The 10 selenium-doped crystals in the table were treated with MACE-MPA-0 in MACE, and their substitution energy and distance to the site's neighbours are given as calculated.

| crystal | crystal structure | defect | substitution energy (eV) | mean distance to neighbours (Å) |
|---|---|---|---|---|
| ZrSiO4 | I4_1/amd | Se-doped, cell of 48 atoms | 6.17 | 2.11 |
| RuO2 | P4_2/mnm | Se-doped, cell of 24 atoms | 3.04 | 2.27 |
| Ga3AlN4 | P3m1 | Se-doped, cell of 32 atoms | 2.68 | 2.30 |
| Li3TaO4 | C2/c | Se-doped, cell of 32 atoms | 5.34 | 2.45 |
| GaS | – | Se-doped, sheet, cell of 36 atoms | 0.17 | 2.47 |
| Zr3CN | R3c | Se-doped, cell of 30 atoms | 2.30 | 2.55 |
| NbP | I4_1md | Se-doped, cell of 36 atoms | 1.24 | 2.57 |
| Na2HCl | C2/m | Se-doped, +0.5% biaxial strain in the (10-10) plane, cell of 36 atoms | 1.65 | 2.76 |
| Ca3AsCl3 | Pm-3m | Se-doped, cell of 28 atoms | 1.23 | 2.81 |
| RbI | rock salt | Se-doped, cell of 32 atoms | 1.52 | 3.41 |

Ordered by distance to the site's neighbours, the crystals fall roughly into the reverse order of substitution energy. The trend does not hold for Se-doped Na2HCl relative to Se-doped GaS. The distance to the site's neighbours is larger for Se-doped Na2HCl (2.76 Å) than for Se-doped GaS (2.47 Å), while the substitution energy is higher for Se-doped Na2HCl (1.65 eV) than for Se-doped GaS (0.17 eV). Averaged over the 3 crystals that contain oxygen, the substitution energy is 4.85 eV, against 1.54 eV for the rest. The lowest substitution energy, 0.17 eV, belongs to Se-doped GaS, and the highest, 6.17 eV, to Se-doped ZrSiO4. The distance to the site's neighbours is 2.45 Å for Se-doped Li3TaO4 and 2.47 Å for Se-doped GaS, nearly equal, whereas the substitution energy is clearly different at 5.34 eV and 0.17 eV respectively. All defects are taken as neutral, with energies for atoms exchanged with the pure elements.